# The substitution energy and change in volume per atom of point defects in crystals that contain tantalum

For 10 point defects in crystals that contain tantalum we tabulate the substitution energy and change in volume per atom. These are computed results, obtained with LDA using the unnamed plane-wave code.

| crystal | crystal structure | defect | substitution energy (eV) | change in volume (%) |
|---|---|---|---|---|
| TaSe2 | P6_3/mmc | Bi-doped, cell of 24 atoms | 3.613 | 3.78 |
| YTaC2 | R-3m | Zr-doped, cell of 28 atoms | 0.200 | 1.31 |
| TaNbC2 | P-6m2 | Sb-doped, cell of 36 atoms | 3.566 | 1.28 |
| Ta2Nb4C3 | Cm | Zr-doped, cell of 27 atoms | 0.210 | 0.99 |
| TaNb2C3 | Immm | Zr-doped, +2% biaxial strain in the (001) plane, cell of 30 atoms | −0.737 | 0.45 |
| Ta2Si | Ibam | Ga-doped, −1% biaxial strain in the (100) plane, cell of 24 atoms | 0.968 | 0.32 |
| HfTa2C3 | Immm | B-doped, −1.5% biaxial strain in the (001) plane, cell of 30 atoms | 0.464 | 0.29 |
| TaAu3Te2S2 | Cmm2 | Nb-doped, −0.8% biaxial strain in the (010) plane, cell of 32 atoms | −0.199 | −0.09 |
| Mg2TaPt3 | P4/mmm | Zn-doped, cell of 24 atoms | 0.424 | −0.85 |
| TiTaNbC3 | P3m1 | V-doped, cell of 24 atoms | 0.659 | −1.60 |

The change in volume per atom ranges from −1.60 % for V-doped TiTaNbC3 up to 3.78 % for Bi-doped TaSe2. Sorting the crystals by change in volume per atom does not bring any clear order to the substitution energy.

For the defects, which are neutral, the energies are quoted relative to exchanging atoms with the pure elements.